### Crystals with the half-Heusler structure: calculated density, formation energy and lattice parameter a

We used UPET 0.3.1 with PET-MAD-S 1.6 to calculate the density, formation energy and lattice parameter a of 7 crystals with the half-Heusler structure, and the table summarizes what came out.

| crystal | density (g/cm³) | formation energy (eV/atom) | a (Å) |
|---|---|---|---|
| ZrPtGe | 10.1 | -1.1006 | 6.174 |
| ZrPtSi | 9.2 | -1.1211 | 6.108 |
| ZnHgP | 8.1 | 0.3144 | 6.253 |
| LiMgBi | 5.9 | -0.3325 | 6.473 |
| ScInSn | 5.9 | -0.0087 | 6.810 |
| TiNF | 4.6 | -2.0596 | 4.895 |
| MgHF | 2.6 | -1.8501 | 4.857 |

As a rule, though not in every case, the crystals with a higher formation energy are also those with a larger lattice parameter a. A counterexample is ZnHgP, whose formation energy (0.3144 eV/atom) is higher than that of LiMgBi (-0.3325 eV/atom) but whose lattice parameter a (6.253 Å) is smaller than the value for LiMgBi (6.473 Å). At one end of the range sits ScInSn, whose lattice parameter a is 6.810 Å, and at the other end sits MgHF, with 4.857 Å.